For 9 crystals of space group Fd-3m, elastic constant C11, volume per atom and elastic constant C44 were calculated with PET-OMat-S using UPET 0.3.1. The results are given below.

| crystal | C11 (GPa) | volume per atom (Å³) | C44 (GPa) |
|---|---|---|---|
| Si3N4 | 525 | 8.4 | 325.27 |
| Ge3N4 | 351 | 10.2 | 208.85 |
| Sn3N4 | 238 | 13.6 | 124.10 |
| RbRu2O6 | 203 | 14.6 | 80.47 |
| KAlO2 | 112 | 16.4 | 70.32 |
| AlH3 | 68 | 11.7 | 36.06 |
| CsOs2S6 | 102 | 25.3 | 33.69 |
| KOs2S6 | 88 | 24.7 | 27.99 |
| Ru3O4 | 120 | 11.5 | 1.20 |

The largest value of elastic constant C11 is found for Si3N4, the smallest for AlH3. The two values are 525 GPa and 68 GPa. Crystals with a higher elastic constant C44 mostly have a higher elastic constant C11 as well.

AlH3 and Ru3O4 deviate from this tendency. AlH3 has the higher elastic constant C44 of the two (36.06 GPa against 1.20 GPa), yet its elastic constant C11 is lower than that of Ru3O4 (68 GPa against 120 GPa). For the subset of 3 crystals that contain nitrogen, the average elastic constant C11 is 371 GPa. The complementary subset averages 116 GPa.